Calculated minimum optical phonon frequency, formation energy, elastic constant C44 and elastic constant C33 in crystals of space group P-6m2 that contain lead

Here 7 crystals of space group P-6m2 that contain lead are listed with minimum optical phonon frequency, formation energy, elastic constant C44 and elastic constant C33. These values were calculated in SevenNet with SevenNet-0.

```json
[
  {"crystal": "Zr4AlPb", "min. optical phonon at Γ (cm⁻¹)": 34, "formation energy (eV/atom)": -0.255, "C44 (GPa)": 12.40, "C33 (GPa)": 169},
  {"crystal": "Sc4AgPb", "min. optical phonon at Γ (cm⁻¹)": 35, "formation energy (eV/atom)": -0.306, "C44 (GPa)": 10.07, "C33 (GPa)": 110},
  {"crystal": "Sc4HgPb", "min. optical phonon at Γ (cm⁻¹)": 34, "formation energy (eV/atom)": -0.376, "C44 (GPa)": 9.07, "C33 (GPa)": 108},
  {"crystal": "LiSc4Pb", "min. optical phonon at Γ (cm⁻¹)": -55, "formation energy (eV/atom)": -0.125, "C44 (GPa)": 7.52, "C33 (GPa)": 99},
  {"crystal": "Sc4ZnPb", "min. optical phonon at Γ (cm⁻¹)": 30, "formation energy (eV/atom)": -0.313, "C44 (GPa)": 8.44, "C33 (GPa)": 97},
  {"crystal": "Sc4CdPb", "min. optical phonon at Γ (cm⁻¹)": 26, "formation energy (eV/atom)": -0.314, "C44 (GPa)": 8.46, "C33 (GPa)": 93},
  {"crystal": "CaNi4Si2Pb", "min. optical phonon at Γ (cm⁻¹)": 51, "formation energy (eV/atom)": -0.374, "C44 (GPa)": 20.87, "C33 (GPa)": 81}
]
```

A higher minimum optical phonon frequency mostly goes with a higher elastic constant C44. This is a tendency, not a strict rule. One exception is Sc4AgPb. Its minimum optical phonon frequency of 35 cm⁻¹ exceeds the 34 cm⁻¹ of Zr4AlPb. Its elastic constant C44, 10.07 GPa, is nevertheless lower than the 12.40 GPa of Zr4AlPb. At 51 cm⁻¹, CaNi4Si2Pb has the highest minimum optical phonon frequency in the table. At the other end stands LiSc4Pb, with −55 cm⁻¹. The series Sc4ZnPb 30 cm⁻¹, Sc4CdPb 26 cm⁻¹, Sc4HgPb 34 cm⁻¹ differs in one element only, taken from one group. The minimum optical phonon frequency shows no steady trend along it.

In this table, a phonon frequency below zero is an imaginary frequency. The structure in this form is then not stable.